For 11 crystals that contain cadmium, we calculated the effective electron mass and effective hole mass with r2SCAN, using Quantum ESPRESSO, and gathered the results in the table. These calculations start from structures that had already been relaxed with another method, PBEsol. Mean atomic masses need no calculations of this kind, since the formula fixes them.

| crystal | electron mass (mₑ) | mean atomic mass (u) | hole mass (mₑ) |
|---|---|---|---|
| CdS (P6_3mc) | 0.143 | 72 | 0.4 |
| CdS (wurtzite) | 0.147 | 72 | 0.4 |
| CdS (zinc blende) | 0.141 | 72 | 0.3 |
| ZnCd2S3 (P3m1) | 0.159 | 64 | 0.4 |
| CaZn2Cd3S6 (P3m1) | 0.197 | 58 | 0.6 |
| MgCd2S3 (P3m1) | 0.189 | 58 | 0.5 |
| MgZn2Cd3S6 (P3m1) | 0.189 | 57 | 0.5 |
| CdF2 (fluorite) | 0.395 | 50 | 2.7 |
| CdSiCS (P3m1) | 0.311 | 46 | 0.5 |
| CaZn2CdO4 (Amm2) | 0.242 | 43 | 0.7 |
| CdCO3 (R-3c) | 0.543 | 34 | 1.7 |

A larger effective electron mass mostly comes with a larger effective hole mass. Not every crystal fits. CdSiCS has an effective electron mass of 0.311 mₑ and CaZn2Cd3S6 one of 0.197 mₑ, so the effective electron mass of CdSiCS is larger. Yet the effective hole mass of CdSiCS is smaller: 0.5 mₑ against 0.6 mₑ.